# Values of formation energy, lattice parameter b and lattice parameter c in crystals of space group Pna2_1 that contain nitrogen

Calculated formation energy, lattice parameter b and lattice parameter c (method MACE-MPA-0, code MACE 0.3.16) are tabulated for 9 crystals of space group Pna2_1 that contain nitrogen.

| crystal | formation energy (eV/atom) | b (Å) | c (Å) |
|---|---|---|---|
| GaInN2 | -0.241 | 6.805 | 5.5065 |
| ScGaN2 | -1.071 | 6.756 | 5.2808 |
| ScAlN2 | -1.542 | 6.715 | 5.0918 |
| InAlN2 | -0.704 | 6.682 | 5.4141 |
| MgGeN2 | -0.645 | 6.643 | 5.2470 |
| ZnGeN2 | -0.252 | 6.516 | 5.2603 |
| MgSiN2 | -1.238 | 6.487 | 5.0218 |
| ZnSiN2 | -0.844 | 6.341 | 5.0757 |
| GaAlN2 | -0.999 | 6.330 | 5.1545 |

Crystals with a higher formation energy tend to have a larger lattice parameter c as well. MgGeN2 has a higher formation energy than ScGaN2, -0.645 eV/atom against -1.071 eV/atom, but a smaller lattice parameter c, 5.2470 Å against 5.2808 Å. This runs against the trend. ZnGeN2 versus InAlN2 is a further counterexample: the formation energy is higher for ZnGeN2 (-0.252 eV/atom against -0.704 eV/atom), whereas the lattice parameter c is smaller for ZnGeN2 (5.2603 Å against 5.4141 Å). GaInN2 marks the upper end of the formation energy range with -0.241 eV/atom, and ScAlN2 the lower end with -1.542 eV/atom. Of the entries, 3 contain aluminium. Their mean formation energy is -1.082 eV/atom, compared with -0.715 eV/atom for the remainder.